Calculated maximum instantaneous d-shell moment and maximum lasting d-shell moment for crystals of three elements

In this experiment 7 crystals of three elements were calculated with PBEsol+DMFT in w2dynamics, and their maximum instantaneous d-shell moment and maximum lasting d-shell moment are set out below. Structural relaxation preceded these calculations and was done with PBEsol. DMFT describes the paramagnet at 600 K. Only the mean atomic mass is not a computed value. It is given by the formula of each crystal.

```
crystal,max. instantaneous moment of a d shell (μB),mean atomic mass (u),max. lasting moment of a d shell (μB)
V2ZnO6 (C2),1.468,29,0.060
Zn3CuO4 (Pm-3m),0.963,40,0.924
SrNiO2 (P4/mmm),1.841,45,1.772
MnCu4Sn (R3m),3.814,71,3.716
MnNiF6 (R-3),3.080,28,2.959
Sc2CuO4 (I4/mmm),0.807,31,0.225
ZrTaV4 (I-4m2),1.892,79,0.281
```

The maximum instantaneous d-shell moment ranges from 0.807 μB for Sc2CuO4 to 3.814 μB for MnCu4Sn. Sorting the table by maximum lasting d-shell moment shows the maximum instantaneous d-shell moment increasing for the most part.

Zn3CuO4 and V2ZnO6 do not fit the pattern. With 0.924 μB, Zn3CuO4 has a larger maximum lasting d-shell moment than V2ZnO6 with 0.060 μB, yet the maximum instantaneous d-shell moment of Zn3CuO4 (0.963 μB) is smaller than that of V2ZnO6 (1.468 μB). A mean maximum instantaneous d-shell moment of 1.270 μB is found for the 4 crystals that contain oxygen, and of 2.929 μB for the rest.